For 9 crystals that contain vanadium, I calculated the maximum atomic spin moment and Fermi velocity with PBEsol, using the unnamed code. The values are collected below.

| crystal | structure | max. spin moment of an atom (μB) | mean Fermi velocity (×10⁵ m/s) |
|---|---|---|---|
| VCl2 | fluorite | 2.6 | 2.062 |
| LuVCd | I4mm | 2.5 | 2.059 |
| ErV | WC type | 2.4 | 0.944 |
| NaVSe2 | R-3m | 1.8 | 1.014 |
| VSe | NiAs type | 1.7 | 2.599 |
| VRh | CsCl type | 1.2 | 2.944 |
| Ti2VPt | Heusler | 0.8 | 2.668 |
| ZrV | Cmmm | 0.5 | 3.406 |
| HfVMn2 | Heusler | 0.5 | 3.684 |

As a rule, though not without exceptions, a higher Fermi velocity goes together with a smaller maximum atomic spin moment in this table. An exception is VCl2: its Fermi velocity (2.062 ×10⁵ m/s) is higher than that of ErV (0.944 ×10⁵ m/s), yet its maximum atomic spin moment (2.6 μB) is larger than that of ErV (2.4 μB).